### Crystals that contain nitrogen: effective electron mass and static permittivity

The table lists effective electron mass and static permittivity for 19 crystals that contain nitrogen, calculated with PBEsol in VASP. Some of these crystals exist only on paper, and calculations of this kind do not show which ones can be made.

| crystal | structure | electron mass (mₑ) | static relative permittivity |
|---|---|---|---|
| NaTaN2 | R-3m | 0.6 | 393.30 |
| Sc2Ga2InN5 | C2/m | 0.5 | 77.37 |
| ScIn2N3 | Immm | 0.1 | 48.27 |
| Li2ZrN2 | P-3m1 | 0.7 | 33.90 |
| SrCa2N2 | P-3m1 | 0.3 | 28.04 |
| Sc3AlN4 | P-6m2 | 0.4 | 26.73 |
| Sr2NCl | R-3m | 0.5 | 15.28 |
| HfSi5N8 | F-43m | 0.5 | 14.71 |
| Mg4TiN4 | P-43m | 2.6 | 14.59 |
| Cd2HgC3N6 | C2/m | 0.8 | 14.53 |
| ScGaB2N4 | P-42m | 1.1 | 14.06 |
| ScAlB2N4 | Pm | 0.9 | 14.04 |
| Al6AsN5 | P31m | 0.3 | 11.47 |
| AsP2N5 | Cm | 0.8 | 11.15 |
| ScAl2GaN4 | Cm | 0.3 | 10.52 |
| Al3NO3 | R-3m | 0.4 | 10.38 |
| Al2GaInN4 | I-4 | 0.2 | 10.07 |
| Al3InN4 | Pm | 0.2 | 9.59 |
| Li2PNO2 | Cmc2_1 | 0.6 | 6.50 |

Static permittivity and effective electron mass are not clearly related here. The static permittivity of NaTaN2, 393.30, is the highest in the table. That of Li2PNO2, 6.50, is the lowest. Mg4TiN4 and Cd2HgC3N6 differ little in static permittivity, 14.59 against 14.53, yet clearly in effective electron mass, 2.6 mₑ against 0.8 mₑ.